## Calculated values of band gaps for crystals that contain magnesium

Calculations with PBEsol+SOC in VASP supply the band gaps of 15 crystals that contain magnesium, and the table collects the results. Before these calculations, the crystal structures had been relaxed with a different method, namely PBEsol. Unlike the other columns, the mean atomic mass is not computed from the calculations. It is fixed by the formula alone.

| crystal | structure | band gap (eV) | mean atomic mass (u) |
|---|---|---|---|
| KMgF3 | cubic perovskite | 7.08 | 24 |
| MgO | rock salt | 4.64 | 20 |
| Mg4Se3S | P-43m | 2.50 | 46 |
| CaMg2Hg3O6 | C2/m | 2.01 | 66 |
| Mg3HgSeS3 | P3m1 | 1.18 | 56 |
| BaMg2P2 | P-3m1 | 1.07 | 50 |
| MgZnTe2 | R3m | 1.04 | 86 |
| MgGaInTe4 | I-4 | 0.92 | 103 |
| MgVO3 | Cmcm | 0.89 | 25 |
| MgGeN2 | P3m1 | 0.20 | 31 |
| MgCo2Si | Heusler | 0.00 | 43 |
| BaLaMg4 | F-43m | 0.00 | 62 |
| Mg2CuHg3O6 | C2/m | 0.00 | 67 |
| MgB2 | P6/mmm | 0.00 | 15 |
| GdMg2Pt9 | R-3m | 0.00 | 163 |

The mean atomic mass does not appear to follow the band gap in any clear way for these crystals.

Whether all of these crystals can be made is not something calculations of this kind can show, and a number of them exist only on paper.